Calculated volume per atom, formation energy and density for crystals of space group I4/mcm that contain palladium

Here are 6 crystals of space group I4/mcm that contain palladium with their volume per atom, formation energy and density. Every value comes from a PBEsol calculation in Quantum ESPRESSO 7.5.

```
crystal,volume per atom (Å³),formation energy (eV/atom),density (g/cm³)
Pd2B,11.55,-0.14,10.72
Co2Pd,13.18,0.48,9.42
PdSi2,14.68,-0.21,6.13
PdGe2,16.47,-0.23,8.46
Cd2Pd,19.14,-0.26,9.58
PdPb2,22.87,-0.22,12.60
```

PdPb2 has the largest volume per atom in the table, 22.87 Å³, while Pd2B has the smallest, 11.55 Å³. On the whole, the crystals with a higher formation energy are the ones with a smaller volume per atom. Compare Co2Pd and Pd2B. The formation energy of Co2Pd is higher (0.48 eV/atom against -0.14 eV/atom), but its volume per atom is larger (13.18 Å³ against 11.55 Å³).